**Formation energy and density of crystals of space group Fm-3m: Calculated Values**

For 15 crystals of space group Fm-3m, the formation energy and density were calculated with SevenNet-0 using SevenNet 0.13.0, and the table gives the results.

```
crystal     formation energy (eV/atom)  density (g/cm³)
Sr2ZrHfO6                      -3.3112             6.20
Zr3SnO4F6                      -3.2438             5.62
Sr2ZrTiO6                      -3.2016             5.06
Ca2ZrHfO6                      -3.1877             5.24
Mg2ZrHfO6                      -2.5454             4.99
ZrSnPb2O6                      -1.9356             8.30
Rb2YAuCl6                      -1.7642             3.55
TiGe2SnO6                      -1.4683             5.41
La2HfFeS6                      -1.4125             5.71
In6IrGe2O8                     -1.2978             7.07
Cs2AgAsCl6                     -1.2848             3.68
Cs3PBr6                        -1.2454             3.58
Na3ScI6                        -1.2341             3.48
Cs2SeBr6                       -1.0950             4.02
W3Mo                           -0.0251            16.64
```

At 16.64 g/cm³, the density of W3Mo is the highest in the set, and at 3.48 g/cm³, that of Na3ScI6 is the lowest. In this table, the density and the formation energy show no clear relation.

In the series Mg2ZrHfO6 4.99 g/cm³, Ca2ZrHfO6 5.24 g/cm³, Sr2ZrHfO6 6.20 g/cm³, one element moves down a group, and the density rises at each step. With almost equal densities of 5.62 g/cm³ and 5.71 g/cm³, the crystals Zr3SnO4F6 and La2HfFeS6 still differ in formation energy, at -3.2438 eV/atom and -1.4125 eV/atom.